Calculated band gap and effective electron mass of crystals of space group C2/m that contain oxygen

The band gap and effective electron mass reported here for 8 crystals of space group C2/m that contain oxygen are calculated values. They were obtained with VASP, using mBJ. All calculations were performed on structures previously relaxed with r2SCAN.

| crystal | band gap (eV) | electron mass (mₑ) |
|---|---|---|
| Ge3PbO8 | 1.90 | 0.3 |
| TaNO | 3.33 | 1.4 |
| In4SiO8 | 3.10 | 0.3 |
| MgTiO3 | 4.40 | 1.8 |
| LuYSi2O7 | 6.88 | 2.1 |
| Ge3SnO8 | 3.16 | 0.3 |
| Si6GeSnO16 | 5.26 | 0.4 |
| Hf2Zn2GeO8 | 4.40 | 0.5 |

Among the crystals in the table, 4 contain germanium. Their mean effective electron mass is 0.4 mₑ, while that of the others is 1.4 mₑ. Where the band gap is larger, the effective electron mass is mostly larger too. An exception to this trend is Si6GeSnO16: its band gap is larger than that of TaNO (5.26 eV vs 3.33 eV), yet its effective electron mass is smaller (0.4 mₑ vs 1.4 mₑ). No conclusion about the synthesis of all of these crystals can be drawn from calculations of this type, and some of them have been described only on paper.